Films that contain arsenic and their band gap, ionisation energy and electron affinity

The table lists the band gap, ionisation energy and electron affinity of 9 films that contain arsenic. All values were calculated with SCAN in GPAW 26.7.0. These calculations use structures that were relaxed with r2SCAN.

```
crystal           crystal structure                    film  band gap (eV)  ionisation energy (eV)  electron affinity (eV)
Al3AsPN(11-20)                 P3m1                   7.3 Å            1.7                     5.5                     3.8
AlAs(110)               zinc blende                   8.0 Å            1.5                     5.6                     4.2
Ga3As2P(010)                   Imm2                  17.8 Å            1.2                     5.2                     4.0
Al2SbAs(110)                      –  9 Å, As at the surface            1.1                     5.2                     4.1
AlGaInAs3(010)                 Imm2                  10.3 Å            1.0                     5.2                     4.2
AlGaBAs3(11-20)                P3m1                   9.6 Å            0.9                     5.2                     4.4
GaAs(001)                      Pa-3                  10.6 Å            0.8                     5.0                     4.2
Al2GaAsP2(11-20)               P3m1                   5.9 Å            0.7                     5.7                     5.0
Al2GaAs3(010)                  Imm2                   6.1 Å            0.6                     5.4                     4.8
```

The band gap is largest for Al3AsPN(11-20) (1.7 eV). It is smallest for Al2GaAs3(010) (0.6 eV). Look at the electron affinity and the band gap side by side. Where the electron affinity is larger, the band gap is mostly smaller. AlAs(110) and Al2SbAs(110) do not fit the tendency. AlAs(110) has a larger electron affinity (4.2 eV, against 4.1 eV for Al2SbAs(110)). Its band gap is larger all the same (1.5 eV, against 1.1 eV).